For 7 crystals that contain platinum, the Fermi velocity and density of states near the Fermi level were calculated with PBE. The calculations were run in FLEUR, and the results are collected in the table. Prior to these calculations, the structures were relaxed with r2SCAN. The mean atomic mass column is obtained from the formula alone, not from the calculations.

```
crystal,mean atomic mass (u),mean Fermi velocity (×10⁵ m/s),DOS within 0.2 eV of the Fermi level (states/eV per atom)
PtSb (NiAs type),158.42,7.37,0.48
ZrTaZnPt (P4mm),133.16,3.76,0.93
HfTaZnPt (P4mm),154.97,3.74,0.90
CuPt (R-3m),129.31,7.39,0.43
ZrPt (Cmcm),143.15,4.33,0.45
Ti2AlPt (P3m1),79.45,2.45,0.78
Cu2Pt (I4/mmm),107.39,7.88,0.37
```

- For Cu2Pt, a Fermi velocity of 7.88 ×10⁵ m/s is calculated, which is the highest in the table. The lowest Fermi velocity is that of Ti2AlPt, 2.45 ×10⁵ m/s.
- In general, the Fermi velocity is lower where the density of states near the Fermi level is higher.
- An exception is found for ZrTaZnPt and Ti2AlPt: the density of states near the Fermi level of ZrTaZnPt is higher (0.93 states/eV per atom against 0.78 states/eV per atom), yet its Fermi velocity is higher (3.76 ×10⁵ m/s against 2.45 ×10⁵ m/s).